This table collects calculated formation energy, linear thermal expansion coefficient at 300 K and Grüneisen parameter for 7 crystals of space group Fm-3m that contain tungsten, obtained with PET-OMAD-S in UPET.

```
crystal  formation energy (eV/atom)  linear thermal expansion at 300 K (×10⁻⁶/K)  Grüneisen parameter at 300 K
NbW3                        -0.0413                                          5.1                           1.6
W3Mo                        -0.0023                                          5.2                           1.8
VW3                         -0.0740                                          5.3                           1.6
WMo3                        -0.0029                                          5.3                           1.7
Nb3W                        -0.0101                                          7.3                           1.7
V3W                         -0.0513                                          7.7                           1.6
KW3                          1.7094                                         10.0                           2.2
```

The highest formation energy belongs to KW3, at 1.7094 eV/atom, while VW3 has the lowest, at -0.0740 eV/atom. Crystals with a larger Grüneisen parameter mostly have a higher formation energy as well.